# Computed band gap and mean nearest-neighbour distance for a set of crystals that contain aluminium

For 10 crystals that contain aluminium, the table reports band gap and mean nearest-neighbour distance as obtained from calculations with LDA+SOC. These calculations were carried out in the unnamed plane-wave code. Unlike the other columns, the mean atomic mass comes from the formula alone.

```json
[
  {"crystal": "Al2AsP", "structure": "P3m1", "band gap (eV)": 1.502, "mean atomic mass (u)": 40.0, "mean nearest-neighbour distance (Å)": 2.3773},
  {"crystal": "Al2SeS", "structure": "P-6m2", "band gap (eV)": 1.034, "mean atomic mass (u)": 41.2, "mean nearest-neighbour distance (Å)": 2.3636},
  {"crystal": "Al4TeSe2S", "structure": "P3m1", "band gap (eV)": 0.167, "mean atomic mass (u)": 53.2, "mean nearest-neighbour distance (Å)": 2.4539},
  {"crystal": "AlCu3", "structure": "Cu3Au type", "band gap (eV)": 0.000, "mean atomic mass (u)": 54.4, "mean nearest-neighbour distance (Å)": 2.5381},
  {"crystal": "Zn3Al", "structure": "Cu3Au type", "band gap (eV)": 0.000, "mean atomic mass (u)": 55.8, "mean nearest-neighbour distance (Å)": 2.7163},
  {"crystal": "Al4SbAs3", "structure": "P-43m", "band gap (eV)": 0.503, "mean atomic mass (u)": 56.8, "mean nearest-neighbour distance (Å)": 2.4757},
  {"crystal": "Al2TeSe", "structure": "P-6m2", "band gap (eV)": 0.599, "mean atomic mass (u)": 65.1, "mean nearest-neighbour distance (Å)": 2.5304},
  {"crystal": "AlPd3", "structure": "I4/mcm", "band gap (eV)": 0.000, "mean atomic mass (u)": 86.6, "mean nearest-neighbour distance (Å)": 2.5278},
  {"crystal": "AlCu5Hg2", "structure": "Fmmm", "band gap (eV)": 0.000, "mean atomic mass (u)": 93.2, "mean nearest-neighbour distance (Å)": 2.5251},
  {"crystal": "AlPt3", "structure": "I4/mcm", "band gap (eV)": 0.000, "mean atomic mass (u)": 153.1, "mean nearest-neighbour distance (Å)": 2.6082}
]
```

In most cases, a larger band gap goes with a smaller mean nearest-neighbour distance. Al2TeSe runs against this tendency when compared with Al4TeSe2S. Its band gap is larger, with 0.599 eV as opposed to 0.167 eV. Its mean nearest-neighbour distance, however, is larger, with 2.5304 Å as opposed to 2.4539 Å.